Computed minimum direct gap, ionisation energy and electron affinity for a set of films with (11-20) faces

This section turns to 7 films with (11-20) faces, whose minimum direct gap, ionisation energy and electron affinity were computed with SCAN+rVV10 as implemented in VASP and are listed in the table that follows. Structural relaxation had been performed earlier with HSE06, and the resulting crystal structures were used as they were.

```
crystal            crystal structure    film  minimum direct gap (eV)  ionisation energy (eV)  electron affinity (eV)
MgCN2(11-20)                P6_3/mmc   6.5 Å                      3.9                    5.74                    1.88
ZrZnN2(11-20)                   P3m1   9.8 Å                      2.6                    4.57                    2.02
AlBN2(11-20)                     R3m   7.1 Å                      2.7                    5.05                    2.53
Zn2BeTeSe2(11-20)               P3m1   9.9 Å                      2.3                    5.81                    3.53
CaSnO3(11-20)                    R-3  11.0 Å                      2.9                    6.56                    3.71
Sr2ScBiO6(11-20)                 R-3  11.6 Å                      1.8                    6.23                    4.45
Al2Ga3SbP4(11-20)                R3m   5.9 Å                      0.4                    5.32                    4.96
```

Looking across the table, the electron affinity is mostly smaller where the minimum direct gap is larger, even if this does not hold for every pair of crystals. CaSnO3(11-20) runs against this tendency: its minimum direct gap of 2.9 eV is larger than that of ZrZnN2(11-20) (2.6 eV), yet its electron affinity, 3.71 eV, is larger than the 2.02 eV found for ZrZnN2(11-20). Within this set, MgCN2(11-20) has the largest minimum direct gap, at 3.9 eV, whereas Al2Ga3SbP4(11-20) has the smallest minimum direct gap, at 0.4 eV.